### Calculated change in volume per atom and distance to the site's neighbours of point defects in crystals that contain germanium

For 17 point defects in crystals that contain germanium, the change in volume per atom and distance to the site's neighbours were calculated with SevenNet-l3i5 using SevenNet, and the results are collected below.

| crystal | crystal structure | defect | change in volume (%) | mean distance to neighbours (Å) |
|---|---|---|---|---|
| Ge5Sn7 | Cm | 14.3% As | −1.1 | 2.69 |
| Ge | P6_3/mmc | In-doped, cell of 36 atoms | 1.3 | 2.65 |
| FeNi4Ir2Ge | Pmmm | 12.5% Cu, −0.5% biaxial strain in the (100) plane | 0.3 | 2.60 |
| Si4Ge5Sn | I-4m2 | 25% Al | 2.4 | 2.52 |
| Si5Ge4Sn3 | P3m1 | 16.7% Ga | −2.0 | 2.49 |
| Ge3TeSeS | Cm | P-doped, cell of 24 atoms | −1.9 | 2.49 |
| Si3Ge5Sn2 | R3m | 25% Ga | −1.9 | 2.48 |
| SiGe | Amm2 | 12.5% Al, −1.2% biaxial strain in the (100) plane | 1.2 | 2.48 |
| SiGe6 | R-3m | P-doped, cell of 42 atoms | −0.4 | 2.42 |
| Si9Ge | Cm | P-doped, cell of 30 atoms | −0.1 | 2.40 |
| Si3Ge3SnC | Cm | In-doped, cell of 32 atoms | −0.5 | 2.26 |
| LiTaGeO5 | C2/c | Na-doped, cell of 32 atoms | 2.0 | 2.26 |
| HfGeSn2O8 | Imm2 | 25% Bi | 3.1 | 2.21 |
| ZnGeO3 | Pnma | Ga-doped, cell of 40 atoms | 0.4 | 2.00 |
| Si7GeC8 | R3m | 12.5% N | −0.3 | 1.95 |
| GeO2 | Pnnm | N-doped, −1% biaxial strain in the (100) plane, cell of 24 atoms | 0.6 | 1.88 |
| Si2GeO6 | C2 | 25% B | −6.0 | 1.47 |

Si2GeO6 with 25% B sits at the bottom of the distance to the site's neighbours range with 1.47 Å, and Ge5Sn7 with 14.3% As at the top with 2.69 Å. No clear trend connects change in volume per atom with distance to the site's neighbours in this set. For the 5 crystals that contain oxygen, the mean distance to the site's neighbours comes to 1.96 Å. The other crystals average 2.45 Å.